Germanium-doped crystals: substitution energy, distance to the site's neighbours and change in volume per atom

Calculated values of the substitution energy, distance to the site's neighbours and change in volume per atom for 11 germanium-doped crystals are collected in the table. The calculations used PET-MAD-S 1.6 in UPET.

```
crystal	crystal structure	defect	substitution energy (eV)	mean distance to neighbours (Å)	change in volume (%)
NaBi	P4/mmm	Ge-doped, cell of 32 atoms	0.693	3.40	0.62
InAlSb2	R3m	Ge-doped, +0.75% biaxial strain in the (0001) plane, cell of 28 atoms	0.976	2.73	0.07
NbMo3As4	Pm	Ge-doped, −1% biaxial strain in the (001) plane, cell of 32 atoms	0.537	2.69	0.01
PdPtSi2	Pmn2_1	Ge-doped, cell of 32 atoms	0.347	2.64	0.60
InHgPt	P3m1	Ge-doped, cell of 36 atoms	0.537	2.59	-0.82
AlCo2Si2	P-3m1	Ge-doped, cell of 45 atoms	0.758	2.58	0.48
Al3Sb2P	Imm2	Ge-doped, cell of 30 atoms	1.589	2.45	1.03
Ga2SbAs	R3m	Ge-doped, cell of 28 atoms	0.813	2.45	-0.26
Cu3SbSe4	I-42m	Ge-doped, cell of 32 atoms	-0.694	2.42	-1.78
Ga3SbP2	P3m1	Ge-doped, cell of 36 atoms	1.336	2.42	0.88
Si4SnC5	R3m	Ge-doped, cell of 40 atoms	1.271	1.98	0.69
```

A higher substitution energy mostly goes with a larger change in volume per atom in this table. The tendency does not hold for Ge-doped Ga2SbAs and Ge-doped PdPtSi2: Ge-doped Ga2SbAs has the higher substitution energy, 0.813 eV against 0.347 eV, but a smaller change in volume per atom, −0.26 % against 0.60 %. A second exception involves Ge-doped InAlSb2 and Ge-doped NaBi. Ge-doped InAlSb2 has the higher substitution energy (0.976 eV against 0.693 eV), yet its change in volume per atom of 0.07 % is smaller than the 0.62 % found for Ge-doped NaBi. At the top of the range of change in volume per atom is Ge-doped Al3Sb2P with 1.03 %. At the bottom is Ge-doped Cu3SbSe4 with −1.78 %.

For the defect energies, atoms are taken from or given to the pure elements, and the defects carry no charge.